**Minimum optical phonon frequency, mean nearest-neighbour distance and maximum zone-centre phonon frequency without LO shift across crystals that contain germanium**

Below you'll find minimum optical phonon frequency, mean nearest-neighbour distance and maximum zone-centre phonon frequency without LO shift for 9 crystals that contain germanium. These are calculated values. I used CP2K with LDA. I didn't calculate the mean atomic mass. It's taken from the formula of each crystal.

```
crystal,structure,min. optical phonon at Γ (cm⁻¹),mean atomic mass (u),mean nearest-neighbour distance (Å),"max. phonon at Γ, no LO shift (cm⁻¹)"
Si7Ge,Pm,82.81,33.65,2.332,507.85
Si2GeC,Pmm2,163.82,35.20,2.062,627.87
GeO,P4/nmm,118.64,44.31,2.043,511.80
GeSeS,P-3m1,28.20,61.22,2.467,381.20
Si4GeSn3,P2,57.88,67.64,2.454,428.48
Ge2Se3S,P3m1,26.49,69.04,2.499,353.53
Ga4GeTe7,P-3m1,-46.11,103.73,2.786,178.00
GePbAs2,R3m,37.85,107.42,2.485,298.57
ScGeBiTe4,R3m,33.21,119.57,2.911,235.82
```

- Mean nearest-neighbour distance and maximum zone-centre phonon frequency without LO shift tend to go opposite ways. Where the mean nearest-neighbour distance is larger, the maximum zone-centre phonon frequency without LO shift is usually lower.
- GeO and Si2GeC are a counterexample. With 2.062 Å against 2.043 Å, Si2GeC has the larger mean nearest-neighbour distance. But its maximum zone-centre phonon frequency without LO shift is higher: 627.87 cm⁻¹, against 511.80 cm⁻¹ for GeO.
- Si2GeC has the highest maximum zone-centre phonon frequency without LO shift, at 627.87 cm⁻¹. Ga4GeTe7 has the lowest, at 178.00 cm⁻¹.

About the phonon table: negative frequencies there are really imaginary frequencies. They show that this form of the structure is not stable.